### Density of states near the Fermi level and substitution energy in point defects in crystals that contain indium, computed values

Below are density of states near the Fermi level and substitution energy for 10 point defects in crystals that contain indium. All numbers come from r2SCAN calculations run in the unnamed plane-wave code.

```
crystal     crystal structure                      defect  DOS within 0.4 eV of the Fermi level (states/eV per atom)  substitution energy (eV)
Hf2InN               P6_3/mmc   W-doped, cell of 32 atoms                                                      0.348                      2.84
Sc3InO                  Pm-3m   N-doped, cell of 35 atoms                                                      0.645                      1.60
InPd                CsCl type  Fe-doped, cell of 32 atoms                                                      0.373                      1.17
AlGaInBSb4                 Cm  Pb-doped, cell of 32 atoms                                                      0.114                      1.01
In2Ni3Se2                R-3m  Te-doped, cell of 28 atoms                                                      0.484                      0.87
Sc3InN                  Pm-3m  Zn-doped, cell of 35 atoms                                                      0.432                      0.68
BaIn9Ir2               P6/mmm  Sn-doped, cell of 24 atoms                                                      0.258                      0.39
NaIn2TlC2               P-6m2  Pb-doped, cell of 24 atoms                                                      0.266                      0.36
AlIn                   P4/mmm  Zn-doped, cell of 32 atoms                                                      0.415                      0.03
In7Sb2As5                C2/m  Se-doped, cell of 28 atoms                                                      0.442                     -1.49
```

Between Se-doped In7Sb2As5 (-1.49 eV) and W-doped Hf2InN (2.84 eV) lies the whole spread of substitution energy in this table. The substitution energy and the density of states near the Fermi level do not follow each other in any clear way here.

For these neutral defects, energies are taken with atoms exchanged with the pure elements.